The table below gives the mean nearest-neighbour distance and density of states near the Fermi level of 12 crystals that contain magnesium, as calculated with PBEsol in VASP.

| crystal | structure | mean nearest-neighbour distance (Å) | DOS within 0.2 eV of the Fermi level (states/eV per atom) |
|---|---|---|---|
| MgZr4GeC2 | P-6m2 | 2.48 | 0.583 |
| MgSi2 | CdI2 type | 2.52 | 0.198 |
| SrMgCuP2 | P3m1 | 2.58 | 0.467 |
| MgNi | CsCl type | 2.61 | 0.584 |
| BaMgSi3 | I-4m2 | 2.78 | 0.333 |
| MgZnAg6 | P4/mmm | 2.83 | 0.267 |
| Mg2AgAu | Heusler | 2.83 | 0.266 |
| MgAg3 | P6_3/mmc | 2.87 | 0.264 |
| LaMg2Al3 | P6/mmm | 2.90 | 0.462 |
| MgAgAuSn | F-43m | 2.91 | 0.306 |
| Mg2CdBi2 | P-3m1 | 2.98 | 0.290 |
| LaMg2 | cubic Laves | 3.25 | 0.931 |

Of all crystals listed, LaMg2 has the largest mean nearest-neighbour distance, at 3.25 Å, and MgZr4GeC2 the smallest, at 2.48 Å. Within this table, the mean nearest-neighbour distance gives no clear indication of the density of states near the Fermi level.